The table below lists the effective hole mass, effective electron mass and band gap of 8 crystals that contain antimony, calculated with HSE06 in the unnamed plane-wave code. The crystal structures were relaxed beforehand with r2SCAN. Unlike the other columns, the mean atomic mass is not obtained from the calculations but from the composition.

| crystal | structure | mean atomic mass (u) | hole mass (mₑ) | electron mass (mₑ) | band gap (eV) |
|---|---|---|---|---|---|
| Cd2Ge2Sb3P | C2 | 95.8 | 0.06 | 0.031 | 0.36 |
| GaIn4Sb2P3 | Imm2 | 86.5 | 0.10 | 0.046 | 0.42 |
| AlGaSbAs | P3m1 | 73.3 | 0.17 | 0.077 | 0.37 |
| Al5Sb4As | R3m | 69.7 | 0.22 | 0.148 | 1.07 |
| AlGaSbP | P3m1 | 62.4 | 0.19 | 0.193 | 0.88 |
| Sr2Ca2BiSbO | I4mm | 86.0 | 0.26 | 0.215 | 1.41 |
| B6SbP5 | P31m | 28.5 | 0.35 | 0.341 | 1.70 |
| Hf2InPt2Sb | I-42d | 164.0 | 0.40 | 0.644 | 1.18 |

In most cases, a crystal with a larger effective electron mass also has a larger effective hole mass. AlGaSbP and Al5Sb4As run against this tendency. AlGaSbP has the larger effective electron mass of the two (0.193 mₑ against 0.148 mₑ), yet its effective hole mass is smaller (0.19 mₑ against 0.22 mₑ). The largest effective hole mass in the table belongs to Hf2InPt2Sb, at 0.40 mₑ. The smallest belongs to Cd2Ge2Sb3P, at 0.06 mₑ. Averaged over the 3 crystals that contain gallium, the effective hole mass is 0.15 mₑ. For the others the average is 0.26 mₑ.